## A comparison of crystals of four elements by degree of spin polarisation near the Fermi level and density of states near the Fermi level

In the table I have put together the degree of spin polarisation near the Fermi level and density of states near the Fermi level of 18 crystals of four elements. I calculated every value myself in FLEUR at the LDA (VWN) level. All structures were taken from an earlier relaxation with PBEsol.

```
crystal	degree of spin polarisation (%)	DOS within 0.2 eV of the Fermi level (states/eV per atom)
MgCrPBr (Pmm2)	99.95	0.405
TiCoNiRu (F-43m)	50.24	0.967
CsTiICl2 (P4/mmm)	99.25	0.856
Fe2Co2Ni3Pd (Pmm2)	54.61	0.792
HfCoNiRu (F-43m)	57.16	0.876
InCo3NiCu3 (P-6m2)	63.34	1.059
MnMoSeS (P3m1)	12.06	0.760
MnGaSe2I (P2/m)	2.53	0.375
Fe4Co2NiPd (P4mm)	66.98	1.011
BaYMn2O5 (P4/mmm)	9.90	0.367
Sr2FeWSe6 (Fm-3m)	10.77	0.823
ZrTiCr2N4 (P2/m)	40.52	0.314
Mn6InSnC2 (P4/mmm)	40.26	0.808
MnCoPdPt (P4mm)	54.16	1.030
FeCoNiPt (Pmmm)	33.38	0.791
MnFeCoPd (P4mm)	40.66	1.204
MnCo2Ni4Pd (P-4m2)	29.38	1.481
Co3PtGeS2 (R-3m)	1.54	1.091
```

The degree of spin polarisation near the Fermi level ranges from 1.54 % for Co3PtGeS2 to 99.95 % for MgCrPBr. The density of states near the Fermi level and the degree of spin polarisation near the Fermi level do not seem to be related in any clear way here. If I only take the 3 crystals that contain selenium, the mean degree of spin polarisation near the Fermi level is 8.45 %. The other crystals give a mean of 49.42 %. Calculations of this kind say nothing about whether all of these crystals can be made, and a few of them have only been described on paper.